Crystals of space group C2/c that contain oxygen and their volume per atom, lattice parameter b and band gap

For 8 crystals of space group C2/c that contain oxygen we compute the volume per atom, lattice parameter b and band gap with LDA, using Quantum ESPRESSO 7.5, and collect the results in the table below.

```
crystal    volume per atom (Å³)  b (Å)  band gap (eV)
LaNbO4                     13.2  11.27           3.53
YNbO4                      11.7  10.77           3.51
NbAlO4                      9.2   9.95           2.64
CaCdSi2O6                  11.7   9.29           3.64
Li2CuO2                     9.6   8.98           0.00
CaMgSi2O6                  10.6   8.76           5.33
MgSiO3                     10.5   8.62           4.72
Rb2Cr2O7                   16.0   7.31           2.72
```

The lattice parameter b spans a range from 7.31 Å for Rb2Cr2O7 to 11.27 Å for LaNbO4. The band gap does not follow the lattice parameter b in any evident way here. For the 3 crystals that contain niobium, the lattice parameter b averages 10.66 Å. The remaining crystals average 8.59 Å.